## Density, formation energy and volume per atom of crystals that contain palladium

Calculated values only: density, formation energy and volume per atom of 7 crystals that contain palladium, obtained with VASP 6.6.1 at the MS-PBEl level. The mean atomic mass is not a calculated result. It follows directly from the formula.

| crystal | density (g/cm³) | formation energy (eV/atom) | volume per atom (Å³) | mean atomic mass (u) |
|---|---|---|---|---|
| In7Au4Pd (P-43m) | 10.36 | -0.26 | 22.7 | 142 |
| In4AuPd (P4/mmm) | 9.35 | -0.38 | 22.6 | 127 |
| In4NiPd (P4/mmm) | 8.36 | -0.30 | 20.7 | 104 |
| In4CoPd (P4/mmm) | 8.40 | -0.16 | 20.6 | 104 |
| Au3Pd (Pmm2) | 17.60 | -0.05 | 16.4 | 174 |
| Pd3Si2 (P-3m1) | 8.39 | -0.50 | 14.9 | 75 |
| AlPd4 (I4/m) | 10.37 | -0.55 | 14.5 | 91 |

A higher formation energy tends to come with a higher mean atomic mass in this set. Not every pair fits. In4CoPd has -0.16 eV/atom for the formation energy and In4AuPd has -0.38 eV/atom, but the mean atomic mass of In4CoPd (104 u) is lower than that of In4AuPd (127 u).